Computed minimum direct gap, mean nearest-neighbour distance and surface energy of selected films that contain niobium

The following entries cover 7 films that contain niobium. Their minimum direct gap, mean nearest-neighbour distance and surface energy are calculated values, obtained with PBEsol in Quantum ESPRESSO.

| crystal | crystal structure | film | minimum direct gap (eV) | mean nearest-neighbour distance (Å) | surface energy (J/m²) |
|---|---|---|---|---|---|
| Li2TaNbO6(010) | Amm2 | 6.6 Å | 3.99 | 1.8663 | 0.1 |
| TaNbO5(010) | Cm | 7.7 Å | 2.87 | 1.8676 | 0.7 |
| LaNbO4(001) | I4_1/a | 5.7 Å | 4.20 | 1.9403 | 0.7 |
| HfNbO4(100) | P-42_1m | 9.6 Å | 0.45 | 1.9526 | 1.0 |
| HfNbNO3(100) | P2_1 | 14.9 Å | 2.54 | 1.9918 | 1.4 |
| Ba2YNbO6(110) | Fm-3m | 11.9 Å | 2.60 | 2.1486 | 1.3 |
| Cs2NbCuSe4(100) | Fddd | 5.7 Å | 0.24 | 2.6558 | 0.8 |

The minimum direct gap ranges from 0.24 eV for Cs2NbCuSe4(100) to 4.20 eV for LaNbO4(001). A larger mean nearest-neighbour distance generally goes with a smaller minimum direct gap in this table, with some exceptions. One exception is Ba2YNbO6(110): its mean nearest-neighbour distance of 2.1486 Å is larger than the 1.9526 Å of HfNbO4(100), but its minimum direct gap, 2.60 eV, is larger than that of HfNbO4(100), 0.45 eV. The mean nearest-neighbour distances of LaNbO4(001) and HfNbO4(100), 1.9403 Å and 1.9526 Å, are nearly equal, whereas their minimum direct gaps, 4.20 eV and 0.45 eV, are distinctly apart.